For 6 crystals of space group P3m1 I ran PBEsol calculations in SIESTA. The table shows the resulting band gap, effective electron mass and effective hole mass. For the structures I used r2SCAN relaxations done in advance, with a different method from the one used here. The mean atomic mass column comes straight from the chemical formula, not from the calculations.

```
crystal	band gap (eV)	electron mass (mₑ)	hole mass (mₑ)	mean atomic mass (u)
Si3SnO8	3.253	1.032	1.957	27.6
Si4SnC5	0.643	0.353	0.608	29.1
MgZnO2	2.357	0.281	1.212	30.4
Lu2YSc3O9	3.326	1.377	0.914	47.8
GaAlAs2	1.000	0.073	0.167	61.6
Pb2SeS	1.211	0.267	0.301	131.4
```

As a rough trend, the entries with a larger effective electron mass also have a larger band gap. I'd point to Si4SnC5 and Pb2SeS as one exception. The effective electron mass is 0.353 mₑ for Si4SnC5 and 0.267 mₑ for Pb2SeS, while the band gap is 0.643 eV for Si4SnC5 and 1.211 eV for Pb2SeS, so the band gap of Si4SnC5 is smaller despite its larger effective electron mass. I get the largest band gap for Lu2YSc3O9, 3.326 eV, and the smallest band gap for Si4SnC5, 0.643 eV. The mean band gap is 2.979 eV among the 3 crystals that contain oxygen, against 0.951 eV among those that don't.